The table below lists formation energy, density and volume per atom for 13 crystals that contain germanium, all calculated with MACE-MPA-0 in MACE.

| crystal | structure | formation energy (eV/atom) | density (g/cm³) | volume per atom (Å³) |
|---|---|---|---|---|
| HfGe3O8 | C2/m | −2.210 | 6.98 | 10.40 |
| HfSi2GeO8 | P222_1 | −2.642 | 5.67 | 10.63 |
| Co5Si3Ge2 | P4/mmm | −0.276 | 7.85 | 11.08 |
| Li2In2SiGe3O12 | P1 | −2.063 | 4.55 | 12.42 |
| ZnGeO2 | Cmc2_1 | −1.252 | 5.53 | 12.77 |
| YMn6Si3Ge2Sn | P-6m2 | −0.316 | 6.71 | 14.60 |
| Pd3Pt3Si2Ge | P-6 | −0.644 | 12.67 | 15.05 |
| SrNi2Ge2 | I4/mmm | −0.511 | 6.42 | 18.12 |
| Si8GeC | Imm2 | 0.165 | 2.80 | 18.35 |
| PtGe | zinc blende | −0.223 | 10.19 | 21.81 |
| Ge5Pb | P3m1 | 0.130 | 6.04 | 26.12 |
| GePb | I-4m2 | 0.272 | 8.86 | 26.23 |
| GeSnSe4 | I-4 | −0.291 | 4.54 | 30.91 |

Knowing the density here doesn't tell you much about the formation energy. With density values of 4.55 g/cm³ and 4.54 g/cm³, Li2In2SiGe3O12 and GeSnSe4 are almost level, yet their formation energies differ clearly (−2.063 eV/atom against −0.291 eV/atom). The density of Pd3Pt3Si2Ge is highest in the table at 12.67 g/cm³, while that of Si8GeC is lowest at 2.80 g/cm³. These results don't settle whether each crystal can be made. Some of them exist only on paper.